### Point defects in crystals that contain phosphorus: calculated maximum shift of a host atom, outward shift of the neighbours and defect formation energy

This table lists 17 point defects in crystals that contain phosphorus together with their maximum shift of a host atom, outward shift of the neighbours and defect formation energy, each computed with MACE-MPA-0+D3(BJ) as implemented in MACE.

```
crystal,crystal structure,defect,max. shift of a host atom (Å),mean outward shift of neighbours (Å),defect formation energy (eV)
Al2SbP,P-4m2,"Al-on-P antisite, cell of 32 atoms",0.178,0.144,2.57
Al5GaAs2P4,P3m1,"Ga-on-P antisite (site 1 of 4), cell of 36 atoms",0.122,0.093,2.51
B6AsP5,Cm,"As-on-P antisite (site 5 of 5), cell of 36 atoms",0.072,0.065,0.92
AlInP2,R3m,"P-on-Al antisite, cell of 28 atoms",0.146,-0.054,2.54
ZnCdP2S6,C2,"P-on-S antisite (site 2 of 3), cell of 30 atoms",0.147,-0.062,1.75
Ga5As4P,R3m,"P-on-As antisite (site 4 of 4), cell of 30 atoms",0.076,-0.076,-0.22
GaIn4As2P3,R3m,"P-on-In antisite (site 1 of 4), cell of 30 atoms",0.194,-0.136,1.59
AlInAsP,P3m1,"Al vacancy, cell of 35 atoms",0.587,-0.146,3.12
AlP,wurtzite,"Al vacancy, cell of 35 atoms",0.206,-0.162,4.00
AlGa5P6,P3m1,"Ga vacancy (site 1 of 5), cell of 47 atoms",0.193,-0.192,3.17
AlInSbP,Pmm2,"P-on-In antisite, cell of 32 atoms",0.210,-0.204,1.51
AlIn6P7,I-4m2,"P vacancy (site 3 of 4), cell of 27 atoms",0.486,-0.210,2.64
GaIn5P6,P-4m2,"P vacancy (site 1 of 3), cell of 23 atoms",0.471,-0.310,2.35
AlPS4,P222,"P vacancy (site 2 of 2), cell of 23 atoms",0.795,-0.354,3.71
Al2In3AsP4,R3m,"In vacancy (next to 1 As and 3 P), cell of 29 atoms",0.438,-0.374,2.88
Ga6AsP5,P3m1,"P vacancy (site 3 of 5), cell of 35 atoms",0.585,-0.406,2.80
InP,wurtzite,"P vacancy, cell of 35 atoms",0.451,-0.427,1.80
```

The outward shift of the neighbours and the maximum shift of a host atom broadly move in opposite directions: where the former is larger, the latter is usually smaller. The Al vacancy in AlInAsP and the In vacancy in Al2In3AsP4 run counter to this tendency. The outward shift of the neighbours of the Al vacancy in AlInAsP (−0.146 Å) exceeds that of the In vacancy in Al2In3AsP4 (−0.374 Å), whereas the maximum shift of a host atom of the Al vacancy in AlInAsP (0.587 Å) is larger than that of the In vacancy in Al2In3AsP4 (0.438 Å). Across the table, the maximum shift of a host atom spans from 0.072 Å in the As-on-P antisite in B6AsP5 up to 0.795 Å in the P vacancy in AlPS4.